The following table covers 7 films that contain titanium. Their work function and density of states near the Fermi level are not measured values but results of rev-vdW-DF2 calculations that I carried out with CP2K. The geometry of each crystal comes from a prior relaxation with PBEsol.

| crystal | crystal structure | film | work function (eV) | DOS within 0.2 eV of the Fermi level (states/eV per atom) |
|---|---|---|---|---|
| Ti2ZnPd(110) | P4/mmm | 4.5 Å | 4.7 | 1.666 |
| Ti2N(001) | I4_1/amd | 8.8 Å | 3.7 | 0.563 |
| ZrTi3(0001) | P6_3/mmc | 9.4 Å | 4.5 | 1.591 |
| Ti2SeS(100) | Imm2 | 8.2 Å | 3.9 | 0.794 |
| Ti5Te2Se3(11-20) | – | 8 Å, Te at the surface | 4.2 | 0.900 |
| TiSe(11-20) | – | 8 Å, Se at the surface | 4.0 | 0.815 |
| TiSiGe(010) | Fdd2 | 6.5 Å | 4.3 | 0.992 |

The density of states near the Fermi level ranges from 0.563 states/eV per atom for Ti2N(001) to 1.666 states/eV per atom for Ti2ZnPd(110). Sorted by work function, the crystals stand in exactly the same order as sorted by density of states near the Fermi level.